Below are 8 crystals of space group P4/n. The columns give their band gap, formation energy, density and effective electron mass. These values come from PBEsol calculations in VASP 6.6.1. With PBEsol, calculated band gaps tend to be smaller than measured band gaps. Whether each of these crystals can be made remains open. Such calculations do not answer it. Some exist only on paper.

| crystal | band gap (eV) | formation energy (eV/atom) | density (g/cm³) | electron mass (mₑ) |
|---|---|---|---|---|
| Ba5Br8Cl2 | 4.256 | -2.419 | 4.513 | 0.685 |
| Ca5Br8Cl2 | 4.229 | -2.223 | 3.796 | 0.959 |
| RbAlH8N4 | 3.238 | -0.585 | 2.216 | 0.409 |
| RbGaH8N4 | 3.102 | -0.447 | 2.656 | 0.404 |
| RbScH8N4 | 3.066 | -0.589 | 2.202 | 0.463 |
| LaScAlBiO6 | 2.564 | -2.894 | 7.264 | 0.759 |
| RbInH8N4 | 2.392 | -0.351 | 2.811 | 0.407 |
| CrPO5 | 1.090 | -2.016 | 3.209 | 2.689 |

Crystals with a higher formation energy mostly have a lower density. This is a tendency, not a strict rule. RbInH8N4 and RbScH8N4 go against this tendency. RbInH8N4 has the higher formation energy, -0.351 eV/atom against -0.589 eV/atom. Yet its density is higher, 2.811 g/cm³ against 2.202 g/cm³. Of all crystals here, LaScAlBiO6 has the highest density. Its value is 7.264 g/cm³. The lowest density is that of RbScH8N4, at 2.202 g/cm³.